# Calculated shear modulus and Poisson's ratio of crystals that contain gallium

The following 11 crystals that contain gallium were calculated with SevenNet-0 in SevenNet 0.13.0, and the table gives their shear modulus and Poisson's ratio. The column of mean atomic mass is included for reference and is determined by composition alone.

```
crystal        structure  mean atomic mass (u)  shear modulus (GPa)  Poisson's ratio
AlGaB2N4            P3m1                  21.8               113.78             0.31
YAl4Ga2InO12          R3                  32.2                62.90             0.35
MgAl2Ga2CdO8        Imm2                  32.7                61.31             0.34
Sc2GaInO6            R32                  37.0                61.17             0.34
AlGa2F9            P-3m1                  28.1                58.26             0.28
GaFeCo2          Heusler                  60.9                55.74             0.35
Al3Ga2As5            R3m                  59.5                31.05             0.29
AlGaIn3P5           Imm2                  59.6                28.76             0.31
Al2Ga5Sb4As3         R3m                  79.6                19.32             0.32
LiGaSeS       I2_12_12_1                  46.9                17.10             0.29
AlGaInSb3             P1                  96.1                13.42             0.33
```

At the upper end of the shear modulus range is AlGaB2N4 with 113.78 GPa. At the lower end is AlGaInSb3 with 13.42 GPa. A higher mean atomic mass mostly goes with a lower shear modulus in this set. GaFeCo2 and LiGaSeS do not follow this tendency. GaFeCo2 has the higher mean atomic mass (60.9 u against 46.9 u), but its shear modulus (55.74 GPa) is higher than that of LiGaSeS (17.10 GPa).